Mean nearest-neighbour distance and electron affinity for a set of films that contain hafnium

The table below lists the mean nearest-neighbour distance and electron affinity of 14 films that contain hafnium, calculated with r2SCAN in VASP.

| crystal | crystal structure | film | mean nearest-neighbour distance (Å) | electron affinity (eV) |
|---|---|---|---|---|
| ZrHfSe4(010) | P2_1/m | 7.9 Å | 2.55 | 4.37 |
| ZrHfS4(100) | I-4m2 | 7.6 Å | 2.44 | 4.89 |
| Y2HfO5(001) | Cmcm | 10.8 Å | 2.09 | 1.04 |
| Sr2HfSnO6(100) | I4/m | 5.7 Å | 2.08 | 2.09 |
| ZrHfO4(110) | I4_1/a | 7.1 Å | 2.01 | 2.04 |
| HfSnO4(010) | P2_1/c | 9.6 Å | 2.01 | 5.13 |
| HfO2(001) | P4_2/mnm | 4.8 Å | 1.98 | 1.86 |
| MgHf2O5(010) | Cmcm | 10.3 Å | 1.97 | 3.37 |
| HfSiC2(11-20) | R3m | 9.9 Å | 1.93 | 2.77 |
| HfMoN2O2(110) | C2/m | 3.7 Å | 1.90 | 4.25 |
| HfSi2C3(110) | Cmc2_1 | 5.0 Å | 1.87 | 2.39 |
| HfMoO5(010) | Cm | 7.7 Å | 1.85 | 4.91 |
| HfGeN2O(010) | Cc | 12.3 Å | 1.82 | 2.66 |
| HfSiO4(100) | P-42_1m | 6.7 Å | 1.69 | 4.12 |

No clear relation between electron affinity and mean nearest-neighbour distance shows up in this table. ZrHfS4(100) and HfMoO5(010) have nearly the same electron affinity (4.89 eV and 4.91 eV) but clearly different mean nearest-neighbour distances (2.44 Å and 1.85 Å).